For each of 12 potassium-doped crystals, the table lists the change in volume per atom and gap between filled and empty levels. These are computed values, obtained with PBEsol as implemented in VASP 6.6.1.

```
crystal     crystal structure                     defect  change in volume (%)  gap between filled and empty levels (eV)
Rb2SnCl6                Fm-3m  K-doped, cell of 36 atoms                −0.432                                      2.44
Ba2HfTiO6               Fm-3m  K-doped, cell of 40 atoms                −0.320                                      0.00
RbMo3Te3               P6_3/m  K-doped, cell of 28 atoms                −1.052                                      0.00
BaSnO3       cubic perovskite  K-doped, cell of 35 atoms                −0.192                                      0.00
CaCd2P2                 P-3m1  K-doped, cell of 30 atoms                 1.511                                      0.00
BaSrZrGeO6              F-43m  K-doped, cell of 40 atoms                −0.405                                      0.00
AgCl                rock salt  K-doped, cell of 32 atoms                 2.690                                      0.86
Rb3CuO2                P2_1/c  K-doped, cell of 24 atoms                −0.774                                      1.51
Rb2ZnNiCl6              P-3m1  K-doped, cell of 30 atoms                −0.594                                      1.17
Ba2ZnTeO6               Fm-3m  K-doped, cell of 30 atoms                −0.346                                      0.00
RbCaF3       cubic perovskite  K-doped, cell of 35 atoms                −0.282                                      6.45
BaO2                   I4/mmm  K-doped, cell of 24 atoms                 0.207                                      0.00
```

Of the crystals in the table, K-doped AgCl has the largest change in volume per atom (2.690 %) and K-doped RbMo3Te3 the smallest (−1.052 %). In this table, the change in volume per atom and the gap between filled and empty levels show no clear relation. The mean change in volume per atom is −0.627 % for the 5 crystals that contain rubidium and 0.449 % for all others.